# Calculated Drude plasma energy and product of resistivity and mean free path of elemental crystals

The Drude plasma energy and product of resistivity and mean free path reported here for 10 elemental crystals are calculated values. I obtained them with r2SCAN+rVV10, as implemented in the unnamed plane-wave code, and list them in the table.

```
crystal        Drude plasma energy (eV)  resistivity × mean free path (×10⁻¹⁶ Ω m²)
Rh (bcc)                          8.935                                         4.1
Cu (R-3m)                         8.927                                         6.8
Pd (P6_3/mmc)                     5.880                                         4.8
Rh (fcc)                         10.418                                         3.2
Cu (fcc)                          9.300                                         6.5
Ag (fcc)                          9.407                                         8.4
Pd (R-3m)                         6.171                                         4.8
Pd (fcc)                          7.404                                         4.4
Rh (P6_3/mmc)                     8.339                                         4.0
Rh (hcp)                          8.539                                         3.7
```

Knowing the product of resistivity and mean free path of a crystal here gives no clear indication of its Drude plasma energy. Splitting the table, the 3 crystals that contain palladium average 6.485 eV in Drude plasma energy, while the others average 9.124 eV. At 10.418 eV, the Drude plasma energy of Rh (fcc) is the highest in the table. The lowest Drude plasma energy, 5.880 eV, belongs to Pd (P6_3/mmc).